The densities of states near the Fermi level of 10 crystals of four elements were calculated with PBE, using GPAW 26.7.0, and are given in the table. Before these runs, each structure was relaxed with PBE+D3(BJ). The mean atomic mass is fixed by the formula and is not a result of the runs.

```
crystal            DOS within 0.2 eV of the Fermi level (states/eV per atom)  mean atomic mass (u)
WMoBr2N2 (P-6m2)                                                         0.7                  77.9
TaSnSeS3 (Pm)                                                            0.4                  79.1
TaWSe2S2 (P3m1)                                                          0.4                  97.8
ReWTeS3 (P3m1)                                                           0.5                  99.0
ReMoTe2S2 (P-6m2)                                                        0.3                 100.2
HfSnP2I2 (Pm)                                                            0.3                 102.2
TiWTe2Se2 (P3m1)                                                         0.4                 107.5
TaReTe2S2 (P-6m2)                                                        1.0                 114.4
NbWTe2Se2 (P3m1)                                                         0.6                 115.0
ZrHfNbTe6 (Cm)                                                           0.5                 125.4
```

In this set, mean atomic mass does not follow density of states near the Fermi level in any clear way.